### Point defects in crystals that contain lutetium, computed distance to the site's neighbours and change in volume per atom

Calculations with PBEsol in VASP 6.6.1 were carried out for 10 point defects in crystals that contain lutetium. The table gives the resulting distance to the site's neighbours and change in volume per atom.

```
crystal,crystal structure,defect,mean distance to neighbours (Å),change in volume (%)
LuYF6,P2/m,"Sc-doped, cell of 32 atoms",2.1684,-2.2
LuTe,NiAs type,25% I,3.1091,-0.5
LuAl3N4,P3m1,16.7% Cd,2.2205,5.2
LuIr,CsCl type,25% Sc,2.8460,-2.6
LuH3O3,P6_3,"Ti-doped, cell of 28 atoms",2.3523,-0.7
LuYTa2O8,C2,6.25% F,2.1086,0.5
LuSc2N3,P-3m1,8.33% C,2.2789,1.0
LuNi2B2C,I4/mmm,10% Al,2.1912,1.7
GdLuO3,P3m1,16.7% Ca,2.2693,0.9
LuScTi2O7,C2,25% V,1.8070,-0.7
```

Of the crystals in the table, LuTe with 25% I has the largest distance to the site's neighbours (3.1091 Å) and LuScTi2O7 with 25% V the smallest (1.8070 Å). The distance to the site's neighbours and the change in volume per atom do not appear to be related in any clear way here. The 4 crystals that contain oxygen have a mean distance to the site's neighbours of 2.1343 Å, the remaining ones a mean of 2.4690 Å.